**Table of defect formation energy and density of states near the Fermi level for point defects in crystals that contain germanium**

Calculations with PBEsol in GPAW yield the defect formation energy and density of states near the Fermi level of 19 point defects in crystals that contain germanium, which the table collects.

| crystal | crystal structure | defect | defect formation energy (eV) | DOS within 0.4 eV of the Fermi level (states/eV per atom) |
|---|---|---|---|---|
| HfTi3Ge4 | Pmmm | Hf-on-Ti antisite (next to 8 Ge and 4 Ti), cell of 32 atoms | 0.1 | 0.58 |
| BaAlGe | P-6m2 | Ge-on-Al antisite, cell of 24 atoms | -0.1 | 0.51 |
| NiGe2 | fluorite | Ge-on-Ni antisite, cell of 24 atoms | 2.6 | 0.39 |
| SrCu2Ge2 | I4/mmm | Cu vacancy, cell of 24 atoms | 1.0 | 0.37 |
| Ca2Pd3Ge | R-3m | Pd-on-Ge antisite, cell of 24 atoms | 0.6 | 0.36 |
| GeSnAsP | Cm | Ge vacancy, cell of 35 atoms | 1.4 | 0.34 |
| Ge3Sn | P3m1 | Ge vacancy (site 2 of 9), cell of 35 atoms | 2.0 | 0.24 |
| Si7Ge3Sn2 | P3m1 | Ge vacancy (site 2 of 3), cell of 35 atoms | 3.1 | 0.21 |
| Si3GeSn2 | P3m1 | Ge interstitial, cell of 25 atoms | 2.2 | 0.21 |
| Si3GeC2 | P3m1 | Ge-on-C antisite (site 2 of 2), cell of 24 atoms | 1.2 | 0.21 |
| Si6GeSn2C7 | P3m1 | C vacancy (site 7 of 7), cell of 47 atoms | 3.7 | 0.19 |
| Si6GeC5 | Cm | Si vacancy (site 4 of 6), cell of 35 atoms | 4.5 | 0.18 |
| Si3GeSnC3 | P3m1 | Si vacancy (site 3 of 3), cell of 31 atoms | 4.0 | 0.17 |
| Si5Ge3C2 | R3m | H interstitial, cell of 31 atoms | -0.1 | 0.15 |
| Si3Ge2C | P3m1 | C-on-Si antisite (next to 1 C), cell of 24 atoms | 1.3 | 0.15 |
| BeGeAs2 | P3m1 | As-on-Ge antisite, cell of 36 atoms | 0.9 | 0.14 |
| Si14GeC | P3m1 | Si vacancy (site 2 of 14), cell of 47 atoms | 2.8 | 0.14 |
| Si5Ge2C | Pmm2 | Si vacancy (site 2 of 3), cell of 31 atoms | 1.8 | 0.11 |
| Si4GeC | Imm2 | Si vacancy (site 1 of 4), cell of 29 atoms | 0.8 | 0.07 |

The density of states near the Fermi level ranges from 0.07 states/eV per atom for the Si vacancy in Si4GeC to 0.58 states/eV per atom for the Hf-on-Ti antisite in HfTi3Ge4. Between density of states near the Fermi level and defect formation energy, the values in the table reveal no clear connection. Taking the 11 crystals that contain silicon as a group, their mean density of states near the Fermi level is 0.16 states/eV per atom, against 0.37 states/eV per atom for all others. The defects are neutral, and their energies refer to atoms exchanged with the pure elements.